**Crystals of space group Fm-3m: volume per atom and density**

Calculations with LDA, carried out in VASP 6.6.1, provide the volume per atom and density of the 9 crystals of space group Fm-3m listed in the table below. Some of the crystals considered here exist only on paper, and calculations of this kind cannot reveal which of them can be made.

```
crystal	volume per atom (Å³)	density (g/cm³)
Rb3Hg	47.7	4.0
ScAu3	17.2	15.3
In3Sb	25.5	7.6
Tc3Ge	13.7	11.0
Rb2NaGaCl6	24.3	3.3
RbK2YCl6	33.5	2.3
Rb3Ba	71.4	2.3
KBa3	56.6	3.3
Cs2AgSbBr6	32.4	5.0
```

The volume per atom ranges from 13.7 Å³ for Tc3Ge to 71.4 Å³ for Rb3Ba. On the whole, the density is lower where the volume per atom is larger. KBa3 departs from this tendency: its volume per atom is larger than that of RbK2YCl6 (56.6 Å³ against 33.5 Å³), yet its density is higher (3.3 g/cm³ against 2.3 g/cm³). It may appear surprising that KBa3 is denser than RbK2YCl6, given that its volume per atom is larger. The explanation is that the atoms of KBa3 are heavier on average (112.77 u against 46.53 u). As density is mean atomic mass over volume per atom, this is sufficient to account for the difference.